## Defect formation energy, outward shift of the neighbours and maximum shift of a host atom across aluminium vacancies in crystals that contain tungsten

The table lists the defect formation energy, outward shift of the neighbours and maximum shift of a host atom of 8 aluminium vacancies in crystals that contain tungsten, calculated with MACE-MPA-0 in MACE 0.3.16.

```
crystal     crystal structure                                                           defect  defect formation energy (eV)  mean outward shift of neighbours (Å)  max. shift of a host atom (Å)
TiTa4Al18W               Cmmm  Al vacancy (next to 8 Al, 2 Ta, 1 Ti and 1 W), cell of 47 atoms                         2.015                                 -0.05                           0.13
NbAl6W                   C2/m        Al vacancy (next to 8 Al, 3 Nb and 1 W), cell of 23 atoms                         1.918                                 -0.05                           0.13
Al12W                    Im-3                                     Al vacancy, cell of 25 atoms                         1.311                                 -0.04                           0.17
NbAl10W                  P312                       Al vacancy (site 4 of 5), cell of 35 atoms                         1.519                                 -0.04                           0.10
TaAl10W                  P312                       Al vacancy (site 1 of 5), cell of 35 atoms                         1.778                                 -0.03                           0.07
Al10WMo                  P312                       Al vacancy (site 1 of 5), cell of 35 atoms                         1.546                                 -0.03                           0.09
Ta2NbAl12W               Pmmm                       Al vacancy (site 5 of 6), cell of 31 atoms                         1.771                                 -0.03                           0.06
Ti4Al2WC3                 R3m             Al vacancy (next to 6 Al and 6 Ti), cell of 39 atoms                         2.391                                  0.00                           0.05
```

In terms of maximum shift of a host atom, the Al vacancy in Al12W (0.17 Å) and the Al vacancy in Ti4Al2WC3 (0.05 Å) mark the two ends of the range. In general, the outward shift of the neighbours is smaller where the maximum shift of a host atom is larger, although the trend is not strict. The tendency does not hold for the Al vacancy in Al12W and the Al vacancy in TiTa4Al18W. Although the Al vacancy in Al12W has a larger maximum shift of a host atom (0.17 Å, against 0.13 Å for the Al vacancy in TiTa4Al18W), its outward shift of the neighbours of -0.04 Å is larger than the -0.05 Å of the Al vacancy in TiTa4Al18W.

The defect energies refer to neutral defects and to atoms exchanged with the pure elements.